**Crystals that contain oxygen, calculated formation energy and net spin moment per atom**

Calculated values (PBE, VASP 6.6.1) of the formation energy and net spin moment per atom are listed for 11 crystals that contain oxygen. The mean atomic mass is not a calculated result. It follows from the formula.

\begin{tabular}{lrrr}
\hline
crystal & mean atomic mass (u) & formation energy (eV/atom) & net moment per atom (μB) \\
\hline
Y2ScTiO6 (I4/m) & 36.66 & -3.218 & 0.08 \\
TiV3O8 (Pmm2) & 27.39 & -2.526 & 0.25 \\
KGdCr2O6 (P4/mmm) & 39.63 & -2.256 & 1.10 \\
TiMn3O6 (R3) & 30.87 & -2.051 & 0.30 \\
CrO2 (P4\_2/mnm) & 28.00 & -1.921 & 0.67 \\
NaLiCuW2O8 (P1) & 45.32 & -1.906 & 0.08 \\
V2AgSbO6 (R3) & 42.75 & -1.711 & 0.20 \\
Li2Mn3CuO8 (R-3m) & 26.45 & -1.689 & 0.56 \\
Mn2HgO4 (Fddd) & 53.49 & -1.276 & 0.00 \\
CoNi3O6 (R3) & 33.10 & -0.866 & 0.29 \\
CdCu2SnO4 (P4mm) & 52.78 & -0.663 & 0.04 \\
\hline
\end{tabular}

Range of the net spin moment per atom: from 0.00 μB for Mn2HgO4 to 1.10 μB for KGdCr2O6. Crystals with a higher mean atomic mass mostly have a smaller net spin moment per atom. KGdCr2O6 and TiV3O8 go against this. KGdCr2O6 has the higher mean atomic mass (39.63 u against 27.39 u), yet its net spin moment per atom is larger: 1.10 μB against 0.25 μB.